Calculated gap between filled and empty levels and distance to the site's neighbours of gold-doped crystals that contain oxygen

For each of 19 gold-doped crystals that contain oxygen, the gap between filled and empty levels and distance to the site's neighbours given in the table were obtained from r2SCAN calculations carried out with VASP.

```
crystal   crystal structure                      defect  gap between filled and empty levels (eV)  mean distance to neighbours (Å)
MgZnGeO4               Imma  Au-doped, cell of 28 atoms                                       0.0                             2.27
ZnGeO3                  R-3  Au-doped, cell of 40 atoms                                       0.0                             2.16
NiCO3                  R-3c  Au-doped, cell of 40 atoms                                       0.0                             2.27
SnO2               P4_2/mnm  Au-doped, cell of 24 atoms                                       0.0                             2.08
MnGeO3                  R-3  Au-doped, cell of 40 atoms                                       0.0                             2.37
WO3                  P4/nmm  Au-doped, cell of 32 atoms                                       0.0                             1.95
MgZnCdO3             P2_1/m  Au-doped, cell of 24 atoms                                       0.0                             2.37
TiZn2O4              P4_322  Au-doped, cell of 28 atoms                                       0.2                             2.31
MgScGaO4                R3m  Au-doped, cell of 28 atoms                                       0.5                             2.21
AgSbO3                Fd-3m  Au-doped, cell of 40 atoms                                       0.5                             2.57
TiO2               I4_1/amd  Au-doped, cell of 30 atoms                                       0.7                             2.05
AlCuO2                 R-3m  Au-doped, cell of 28 atoms                                       0.7                             2.17
Mg2ZnO3               P-6m2  Au-doped, cell of 48 atoms                                       0.8                             2.28
MgO               rock salt  Au-doped, cell of 32 atoms                                       0.9                             2.26
Mg3ZnO4                C2/m  Au-doped, cell of 32 atoms                                       0.9                             2.29
MgSiO3                 C2/c  Au-doped, cell of 40 atoms                                       0.9                             2.30
BeTeO4                  I-4  Au-doped, cell of 30 atoms                                       0.9                             2.11
GaAgO2                 R-3m  Au-doped, cell of 28 atoms                                       1.0                             2.05
Al2O3                  R-3c  Au-doped, cell of 40 atoms                                       1.3                             2.13
```

Taken across the table, gap between filled and empty levels and distance to the site's neighbours vary without any evident pattern between them.